# Mean nearest-neighbour distance, work function and density of states near the Fermi level of films with (101) faces that contain antimony, calculated

Calculated values of mean nearest-neighbour distance, work function and density of states near the Fermi level follow for 10 films with (101) faces that contain antimony. Method: PBEsol. Program: unnamed code.

```
crystal           crystal structure                     film  mean nearest-neighbour distance (Å)  work function (eV)  DOS within 0.2 eV of the Fermi level (states/eV per atom)
YScSb(101)                        –    7 Å, Y at the surface                               2.9619                 3.0                                                       1.73
LuScSb(101)                       –   7 Å, Lu at the surface                               2.9489                 3.2                                                       1.66
Sc2Sb(101)                   P4/nmm                   14.7 Å                               2.8853                 2.8                                                       1.29
Ti5Sn2Sb8(101)                    –  11 Å, Sn at the surface                               2.7795                 4.1                                                       0.65
Ti5Pb2Sb8(101)                    –  11 Å, Pb at the surface                               2.7790                 4.0                                                       0.66
Ti5Al2Sb8(101)                    –  11 Å, Al at the surface                               2.7611                 4.1                                                       0.58
TiSb2(101)                   I4/mcm                    6.5 Å                               2.7590                 4.4                                                       0.63
Ti5AlSb2(101)                I4/mcm                   11.5 Å                               2.6970                 3.9                                                       1.18
ScCuSb(101)                       –   7 Å, Cu at the surface                               2.5988                 4.4                                                       0.38
Ba3Mn6Sb2P4(101)                  –  11 Å, Sb at the surface                               2.4637                 4.3                                                       0.68
```

Sorting by density of states near the Fermi level roughly reverses the order by work function. A higher density of states near the Fermi level mostly means a smaller work function. Ba3Mn6Sb2P4(101) and Ti5Sn2Sb8(101) do not fit. With 0.68 states/eV per atom against 0.65 states/eV per atom, Ba3Mn6Sb2P4(101) has the higher density of states near the Fermi level. Its work function, 4.3 eV, is nonetheless larger than that of Ti5Sn2Sb8(101), 4.1 eV.